The following table collects calculated work function and density of states near the Fermi level for 7 films with (100) faces that contain aluminium. We obtain them with PBE in SIESTA. PBEsol provides the relaxed crystal structures that these calculations start from.

```
crystal,crystal structure,film,work function (eV),DOS within 0.2 eV of the Fermi level (states/eV per atom)
NbAl3(100),I4/mmm,7.6 Å,4.082,0.60
ZrAl3(100),I4/mmm,8.0 Å,3.953,0.51
V2Al5(100),P4/mbm,13.4 Å,3.851,0.85
SrAl4(100),I4/mmm,4.4 Å,3.289,0.59
Nb2Al3W3(100),–,"8 Å, W at the surface",4.484,0.74
Nb2Al3Ni3(100),–,"8 Å, Ni at the surface",3.940,1.06
Al6In(100),C2/m,9.4 Å,3.843,0.51
```

On average, the density of states near the Fermi level is 0.80 states/eV per atom for the 3 crystals that contain niobium and 0.61 states/eV per atom for the rest. Knowing the density of states near the Fermi level of a crystal in this table tells us little about its work function.